Crystals of space group R32: minimum optical phonon frequency, maximum zone-centre phonon frequency without LO shift and density

This table covers 11 crystals of space group R32. For each crystal it gives minimum optical phonon frequency, maximum zone-centre phonon frequency without LO shift and density. The values come from PET-OMat-S calculations run in UPET 0.3.1.

<table>
<tr><th>crystal</th><th>min. optical phonon at Γ (cm⁻¹)</th><th>max. phonon at Γ, no LO shift (cm⁻¹)</th><th>density (g/cm³)</th></tr>
<tr><td>Zr3Te2S</td><td>108.5</td><td>242.0</td><td>7.0</td></tr>
<tr><td>LaTiAl2O6</td><td>-222.6</td><td>741.1</td><td>5.3</td></tr>
<tr><td>Mg3S2</td><td>46.1</td><td>282.6</td><td>2.2</td></tr>
<tr><td>LaRu2BiO6</td><td>-148.1</td><td>544.8</td><td>8.6</td></tr>
<tr><td>HfFe2PbO6</td><td>-234.9</td><td>653.7</td><td>8.2</td></tr>
<tr><td>Ba6Pd5O15</td><td>-126.8</td><td>565.3</td><td>6.4</td></tr>
<tr><td>LiMnC2O6</td><td>-224.1</td><td>1369.6</td><td>2.9</td></tr>
<tr><td>V3S2</td><td>167.1</td><td>412.1</td><td>5.0</td></tr>
<tr><td>Ba6Pt5O15</td><td>-274.1</td><td>579.1</td><td>8.0</td></tr>
<tr><td>V2In3As3</td><td>-39.3</td><td>212.6</td><td>6.9</td></tr>
<tr><td>SrZrAl2O6</td><td>-228.2</td><td>757.3</td><td>5.2</td></tr>
</table>

The highest minimum optical phonon frequency in the table is that of V3S2, 167.1 cm⁻¹. The lowest is that of Ba6Pt5O15, -274.1 cm⁻¹. As a rule, the minimum optical phonon frequency is lower in crystals whose maximum zone-centre phonon frequency without LO shift is higher. The tendency does not hold for every pair. For LiMnC2O6, the maximum zone-centre phonon frequency without LO shift is higher than for Ba6Pt5O15 (1369.6 cm⁻¹ and 579.1 cm⁻¹), but the minimum optical phonon frequency is higher (-224.1 cm⁻¹ and -274.1 cm⁻¹). Negative entries in the phonon table denote imaginary frequencies. An imaginary frequency means the structure is not stable in this form. The results say nothing about whether every crystal can be made. Some of these crystals exist only on paper.